This exercise uses calculated data for 8 crystals that contain selenium. The table gives elastic constant C12, Poisson's ratio, mean nearest-neighbour distance and elastic constant C33, obtained with PBEsol in VASP 6.6.1.

```
crystal      structure  C12 (GPa)  Poisson's ratio  mean nearest-neighbour distance (Å)  C33 (GPa)
MgPb3Te2Se2        R3m         32            0.285                                3.004       73.0
CsKCdSe2         P-4m2         20            0.349                                3.004       50.1
Cd3Se2S          P-3m1         54            0.313                                2.770      112.3
Ge2TeSe            R3m         23            0.220                                2.748       57.4
Ge3SeS2          P-3m1         29            0.204                                2.699      116.2
Hg2SeS          P6_3mc         48            0.378                                2.575       88.2
GaHgSbSe           R3m         33            0.303                                2.557      100.4
Sb2SeO2         I4/mmm         95            0.392                                2.427      134.5
```

- Take Cd3Se2S (mean nearest-neighbour distance 2.770 Å) and Ge2TeSe (mean nearest-neighbour distance 2.748 Å). These values are close. The elastic constants C33, 112.3 GPa and 57.4 GPa, are not.
- Next we compare the mean nearest-neighbour distance with the elastic constant C33. Crystals with a larger mean nearest-neighbour distance mostly have a lower elastic constant C33.
- An exception to the trend: Cd3Se2S has a larger mean nearest-neighbour distance than Hg2SeS (2.770 Å against 2.575 Å), but a higher elastic constant C33 (112.3 GPa against 88.2 GPa).